We calculated the density, volume per atom and density of states near the Fermi level of 13 crystals of space group Pm-3m with r2SCAN+SOC in the unnamed plane-wave code, and the table collects the results.

| crystal | density (g/cm³) | volume per atom (Å³) | DOS within 0.2 eV of the Fermi level (states/eV per atom) |
|---|---|---|---|
| ThB6 | 7.11 | 9.90 | 0.21 |
| Ti3TaC4 | 7.44 | 10.39 | 0.21 |
| TaNb3C4 | 9.40 | 11.21 | 0.35 |
| Hf3TaC4 | 13.17 | 12.05 | 0.18 |
| GaCu3N | 7.46 | 12.21 | 0.36 |
| Cd3HgO4 | 9.35 | 13.36 | 0.11 |
| Zn3GaN | 6.57 | 14.15 | 0.42 |
| Ti4O | 4.83 | 14.27 | 0.72 |
| Hf4O | 13.38 | 18.12 | 0.64 |
| Zr4O | 6.72 | 18.82 | 0.69 |
| La3GaO | 6.64 | 25.13 | 0.60 |
| La3InO | 6.91 | 26.30 | 0.63 |
| La3ScO | 5.89 | 26.95 | 0.91 |

Among these crystals, ThB6 has the smallest volume per atom, 9.90 Å³, while that of La3ScO is largest, 26.95 Å³. A larger volume per atom tends to go with a higher density of states near the Fermi level in this table. Cd3HgO4 and TaNb3C4 go against this tendency: Cd3HgO4 has the larger volume per atom (13.36 Å³ against 11.21 Å³), yet its density of states near the Fermi level, 0.11 states/eV per atom, is lower than that of TaNb3C4, 0.35 states/eV per atom.